Calculated change in volume per atom and distance to the site's neighbours of point defects in crystals that contain cadmium

The table below lists the change in volume per atom and distance to the site's neighbours I have calculated so far for 8 point defects in crystals that contain cadmium, using PBE in the unnamed code.

```
crystal      crystal structure                      defect  change in volume (%)  mean distance to neighbours (Å)
Cd8Au5                   I-43m  Ga-doped, cell of 26 atoms                   1.0                            3.141
Zn3Cd2Te2S3                R3m                      25% In                   1.3                            2.862
MgBe8CdCu2               P-4m2  Au-doped, cell of 48 atoms                   1.2                            2.679
ZnCdTe2                   P3m1  Cu-doped, cell of 36 atoms                  −0.9                            2.639
CdHg3Te4                 P-43m                    12.5% As                  −3.1                            2.625
ZnCd3SeS3                 Pmm2  As-doped, cell of 32 atoms                   0.8                            2.562
HgCdSe2                 Pmn2_1                      25% Al                  −1.3                            2.469
Mg2ZnCdO4                 Amm2  Ga-doped, cell of 32 atoms                  −1.7                            1.898
```

I see a general tendency for a larger distance to the site's neighbours to go with a larger change in volume per atom. The trend does not hold for CdHg3Te4 with 12.5% As and HgCdSe2 with 25% Al. Although the distance to the site's neighbours of CdHg3Te4 with 12.5% As is larger (2.625 Å compared with 2.469 Å), its change in volume per atom of −3.1 % is smaller than the −1.3 % of HgCdSe2 with 25% Al.